**Computed formation energy and volume per atom for crystals that contain copper**

The following table contains calculated formation energy and volume per atom for 13 crystals that contain copper. The calculations were done with PET-OMat-S in UPET. The mean atomic mass follows from the formula alone and is not a result of the calculations.

| crystal | structure | formation energy (eV/atom) | volume per atom (Å³) | mean atomic mass (u) |
|---|---|---|---|---|
| CuSbS2 | Pnma | −0.2526 | 21.22 | 62.4 |
| CsCu3S2 | C2/m | −0.4636 | 19.85 | 64.6 |
| CeYZn2Cu2P4 | Pc | −0.7739 | 18.22 | 61.1 |
| Mg2Cu | P6_222 | −0.1145 | 18.01 | 37.4 |
| TiCuSn | P6_3mc | −0.2232 | 17.15 | 76.7 |
| Co5CuS8 | F-43m | −0.4288 | 14.77 | 43.9 |
| NbCuRhRu | P4mm | −0.1850 | 14.59 | 90.1 |
| Al3NiCuIr | Cmcm | −0.4614 | 13.44 | 65.9 |
| Al2CoCu | Pmn2_1 | −0.3216 | 12.59 | 44.1 |
| Al3Ni2Cu3 | P4mm | −0.2213 | 12.59 | 48.6 |
| Ni2CuW | Heusler | 0.1066 | 12.27 | 91.2 |
| BeCu2 | cubic Laves | 0.3508 | 12.04 | 45.4 |
| Co3Cu | Cmmm | 0.1172 | 11.09 | 60.1 |

As a rule, though with some exceptions, I find a smaller volume per atom for crystals whose formation energy is higher. The tendency does not hold for Mg2Cu and Al2CoCu. The formation energy of Mg2Cu is higher (−0.1145 eV/atom, against −0.3216 eV/atom for Al2CoCu). Its volume per atom is larger (18.01 Å³, against 12.59 Å³). The 3 crystals that contain sulfur have a mean volume per atom of 18.61 Å³, compared with 14.20 Å³ for the others. The formation energy of CsCu3S2 (−0.4636 eV/atom) is close to that of Al3NiCuIr (−0.4614 eV/atom), whereas the volume per atom is 19.85 Å³ for CsCu3S2 and 13.44 Å³ for Al3NiCuIr. These calculations do not show whether all of these crystals can be made. Some of them exist only on paper.